This table holds calculated values of the distance to the site's neighbours, maximum gap near the Fermi level and change in volume per atom for 6 nitrogen-doped crystals that contain selenium. All calculations used r2SCAN and were run in VASP 6.6.1.

| crystal | crystal structure | defect | mean distance to neighbours (Å) | max. gap near the Fermi level (eV) | change in volume (%) |
|---|---|---|---|---|---|
| MgSn2Se2S | P-3m1 | N-doped, cell of 24 atoms | 2.7912 | 0.31 | -1.343 |
| ZrSe2 | P2_1/c | N-doped, cell of 24 atoms | 2.2929 | 0.97 | -1.850 |
| Sn2SeS3 | Imm2 | N-doped, cell of 24 atoms | 2.2012 | 0.91 | -1.557 |
| Sn4Se5S3 | Cm | N-doped, cell of 24 atoms | 2.1506 | 0.45 | -2.906 |
| ReSeS | F-43m | N-doped, cell of 24 atoms | 2.0531 | 0.52 | -1.700 |
| Mg2Zn2Se3S | P3m1 | N-doped, cell of 32 atoms | 2.0211 | 2.47 | -3.099 |

The distance to the site's neighbours ranges from 2.0211 Å for N-doped Mg2Zn2Se3S to 2.7912 Å for N-doped MgSn2Se2S. The distance to the site's neighbours and the change in volume per atom broadly follow each other in this table: where one is larger, the other is mostly larger.

An example that does not fit is N-doped ZrSe2, whose distance to the site's neighbours (2.2929 Å) is larger than that of N-doped Sn2SeS3 (2.2012 Å), although its change in volume per atom (-1.850 %) is smaller than that of N-doped Sn2SeS3 (-1.557 %). Averaged over the 3 crystals that contain tin, the distance to the site's neighbours is 2.3810 Å. For the rest it is 2.1224 Å.